This brief records the ionisation energy, electron affinity and band gap calculated for 8 films that contain barium. All values came from optB88-vdW calculations run in CP2K. Structure relaxation had been done earlier with PBEsol.

```
crystal        crystal structure                    film  ionisation energy (eV)  electron affinity (eV)  band gap (eV)
BaCaF4(11-20)               R-3m                   4.1 Å                     7.1                   1.284            5.9
BaCl2(001)                     –  9 Å, Cl at the surface                     7.1                   1.939            5.2
Ba2BrCl3(001)                  –  9 Å, Br at the surface                     7.0                   2.091            4.9
Ba2ICl3(001)                   –   9 Å, I at the surface                     6.6                   2.363            4.3
Ba2Cl3F(001)                   –   9 Å, F at the surface                     6.3                   1.642            4.7
BaZn2P2(101)              I4/mmm                   3.8 Å                     4.3                   3.809            0.5
BaH2(010)                   Pnma                  10.3 Å                     3.9                   1.308            2.6
BaSrS2(110)                    –  8 Å, Ba at the surface                     3.8                   1.864            1.9
```

Where the ionisation energy was higher, the band gap was usually larger too. Ba2ICl3(001) and Ba2Cl3F(001) went against this tendency. Ba2ICl3(001) had the higher ionisation energy (6.6 eV against 6.3 eV), yet its band gap (4.3 eV) was smaller than that of Ba2Cl3F(001) (4.7 eV). Averaged over the 4 crystals that contain chlorine, the band gap was 4.8 eV, against 2.7 eV for the rest. The band gap was largest for BaCaF4(11-20), with 5.9 eV, and smallest for BaZn2P2(101), with 0.5 eV.